## Volume per atom and effective hole mass of crystals that contain gallium

Table below has 8 crystals that contain gallium. Columns: volume per atom and effective hole mass. All values calculated with LAK in VASP.

| crystal | volume per atom (Å³) | hole mass (mₑ) |
|---|---|---|
| Sc2GaN3 (P-3m1) | 11.0 | 0.752 |
| YScGaN3 (Imm2) | 12.3 | 0.533 |
| AlGaIn2N4 (Cm) | 13.5 | 0.388 |
| GaIn3N4 (P3m1) | 15.1 | 0.182 |
| ScGaIn4N6 (P3) | 15.2 | 0.549 |
| Ga5AsP4 (I-4m2) | 21.6 | 0.249 |
| Ga3InP4 (P-43m) | 22.4 | 0.246 |
| Ga4SbAs2P (P-42m) | 24.8 | 0.121 |

Ga4SbAs2P has the largest volume per atom in the table, 24.8 Å³. Sc2GaN3 has the smallest, 11.0 Å³. As effective hole mass goes up, volume per atom mostly goes down. A few rows do not fit. Not all pairs follow. For ScGaIn4N6, effective hole mass is 0.549 mₑ and volume per atom is 15.2 Å³. For AlGaIn2N4, effective hole mass is 0.388 mₑ and volume per atom is 13.5 Å³. So the larger effective hole mass comes with the larger volume per atom here. Same for Ga5AsP4 and GaIn3N4. Ga5AsP4 has the larger effective hole mass, 0.249 mₑ against 0.182 mₑ. Its volume per atom of 21.6 Å³ is still larger than the 15.1 Å³ of GaIn3N4. Split the table. The 3 crystals that contain phosphorus have a mean volume per atom of 22.9 Å³. The remaining ones have 13.4 Å³.